Calculated values of the formation energy and degree of spin polarisation near the Fermi level are presented for 8 crystals of space group P-3m1. The calculations were carried out with the unnamed code at the PBE level.

```
crystal	formation energy (eV/atom)	degree of spin polarisation (%)
NbV2O6	-2.19	100
Rb2IrF6	-2.19	100
Ti2NbO6	-2.62	93
Ni2Pd	0.07	77
BaCu2GeO4	-1.01	49
CdCu2SnO4	-0.77	43
ZrCrN2	-0.82	40
MnCrP2	-0.51	6
```

On the whole, the data show an inverse tendency, with a lower formation energy mostly found alongside a higher degree of spin polarisation near the Fermi level. Comparing Ni2Pd with ZrCrN2 illustrates a departure from the trend. With a degree of spin polarisation near the Fermi level of 77 % against 40 %, Ni2Pd might be expected to follow the pattern, yet its formation energy of 0.07 eV/atom is higher than the -0.82 eV/atom found for ZrCrN2.